Table: maximum zone-centre phonon frequency without LO shift and elastic constant C13 for crystals that contain cadmium

For 9 crystals that contain cadmium, the maximum zone-centre phonon frequency without LO shift and elastic constant C13 were computed with CHGNet 0.3.0 in the chgnet package. The table shows them. Unlike the other columns, the mean atomic mass follows directly from the formula.

| crystal | structure | max. phonon at Γ, no LO shift (cm⁻¹) | mean atomic mass (u) | C13 (GPa) |
|---|---|---|---|---|
| MgCdCo4O6 | P3m1 | 413.57 | 39 | 81.8 |
| MgCd2CoO4 | R3m | 494.61 | 47 | 67.3 |
| MgCd2CuO4 | R3m | 499.65 | 47 | 71.3 |
| CdNiO2 | R-3m | 397.90 | 51 | 88.2 |
| CdCuO2 | P4/mmm | 450.81 | 52 | 104.4 |
| La2CdNiO6 | R-3 | 652.86 | 54 | 91.3 |
| Cd5CoO6 | P3m1 | 439.40 | 60 | 70.0 |
| MgCd3Sn4O8 | P3m1 | 444.77 | 60 | 32.0 |
| MgCd2HgO4 | R3m | 515.29 | 64 | 75.4 |

CdCuO2 has the highest elastic constant C13 in the table (104.4 GPa). The lowest elastic constant C13 belongs to MgCd3Sn4O8 (32.0 GPa). In this table the elastic constant C13 and the mean atomic mass show no clear relation. For the 5 crystals that contain magnesium, the elastic constant C13 averages 65.6 GPa. The remaining crystals average 88.5 GPa. With elastic constants C13 of 71.3 GPa and 70.0 GPa, MgCd2CuO4 and Cd5CoO6 are close in elastic constant C13, yet their mean atomic masses of 47 u and 60 u are not.